The table lists the volume per atom and formation energy of 17 crystals of three elements, calculated with LDA in GPAW.

```
crystal      structure  volume per atom (Å³)  formation energy (eV/atom)
Ti2TaAg3        P4/mmm                15.898                       0.103
MoAsI            P-6m2                20.525                       0.007
InAlSb2           Ima2                30.634                      -0.117
Ga2GeTe            R3m                25.482                      -0.128
GaAlSb2            R3m                27.997                      -0.145
TaNbRu6         P4/mmm                13.954                      -0.148
TaBeSi        P6_3/mmc                12.346                      -0.321
Ta4PC3           Pm-3m                11.950                      -0.348
ScIn3Te4         I-42m                29.100                      -0.451
Al3Co2Ag        P4/mmm                12.482                      -0.481
SnPb2S3          P-3m1                24.220                      -0.583
AlBN2            P-6m2                11.813                      -0.593
NbCoSi    half-Heusler                14.110                      -0.750
HfNi2Si2        I4/mmm                12.936                      -0.842
Al3P3N8            P-6                10.606                      -1.011
HfTaN2          P4/mmm                10.660                      -1.717
HfSiO4           I-4m2                11.062                      -3.262
```

Of all entries, Ti2TaAg3 has the highest formation energy, 0.103 eV/atom, and HfSiO4 the lowest, -3.262 eV/atom. The volume per atom generally follows the formation energy: a higher formation energy mostly comes with a larger volume per atom. The tendency does not hold for Ti2TaAg3 and ScIn3Te4. With 0.103 eV/atom against -0.451 eV/atom, Ti2TaAg3 leads in formation energy, while its volume per atom of 15.898 Å³ is smaller than the 29.100 Å³ of ScIn3Te4.